We calculated minimum direct gaps for 16 crystals that contain selenium with vdW-DF-cx, using SIESTA, and put the results in the table below. The structures themselves were relaxed beforehand with PBE+D3(BJ). Just to be clear, the mean atomic mass comes from the formula, not from the calculations.

| crystal | structure | mean atomic mass (u) | minimum direct gap (eV) |
|---|---|---|---|
| Sn2SeS3 | P-3m1 | 68.76 | 1.212 |
| HfSeS | P3m1 | 96.51 | 1.530 |
| W2SeS3 | Pm | 90.47 | 1.590 |
| TiSn3Se5S3 | P3m1 | 74.59 | 0.398 |
| Hf3SeS5 | Cm | 86.08 | 0.787 |
| ScSbTeSe2 | R3m | 90.45 | 1.210 |
| Ga8Te3Se3S2 | P3m1 | 77.60 | 0.229 |
| Al3Ga5Se8 | P3m1 | 66.33 | 1.243 |
| WMoSeS3 | Pm | 75.82 | 1.576 |
| W4Se3S5 | Pm | 94.38 | 1.345 |
| GaInSeS | P3m1 | 73.89 | 0.685 |
| MoSeS | P-3m1 | 68.99 | 1.601 |
| W2Mo2Se7S | P3m1 | 95.37 | 1.304 |
| WMoSeS3 | Cm | 75.82 | 1.508 |
| Bi2Sb2Te5Se | Pm | 137.85 | 0.207 |
| W3MoSe5S3 | P3m1 | 94.88 | 1.118 |

Between mean atomic mass and minimum direct gap there's no clear relation in this table. Of the crystals listed, 3 contain tellurium. Their minimum direct gap averages 0.549 eV, against 1.223 eV for the remaining ones. TiSn3Se5S3 and WMoSeS3 (Cm) have nearly the same mean atomic mass, 74.59 u and 75.82 u, but their minimum direct gap differs clearly: 0.398 eV against 1.508 eV. The range of minimum direct gap runs from 0.207 eV for Bi2Sb2Te5Se up to 1.601 eV for MoSeS.